Below are 7 crystals of space group Cm with their effective hole mass, effective electron mass, Poisson's ratio and minimum direct gap, each calculated with rev-vdW-DF2 using VASP.

```
crystal    hole mass (mₑ)  electron mass (mₑ)  Poisson's ratio  minimum direct gap (eV)
In2SeS              0.304                0.25            0.262                     1.22
GaIn3S4             0.241                0.13            0.268                     0.67
W3TeSe2S3           0.836                0.60            0.221                     1.15
Ga2SeS              0.337                0.27            0.227                     1.50
GaInS2              0.398                0.28            0.233                     1.69
B3PN2               0.405                0.41            0.238                     1.69
B3AsN2              0.329                0.44            0.251                     1.37
```

The Poisson's ratio is highest for GaIn3S4 (0.268) and lowest for W3TeSe2S3 (0.221). As a rule, a higher Poisson's ratio goes with a smaller effective hole mass in this table. Compare B3PN2 and Ga2SeS: the Poisson's ratio is 0.238 against 0.227, the effective hole mass 0.405 mₑ against 0.337 mₑ, so B3PN2 combines a higher Poisson's ratio with an effective hole mass that is larger.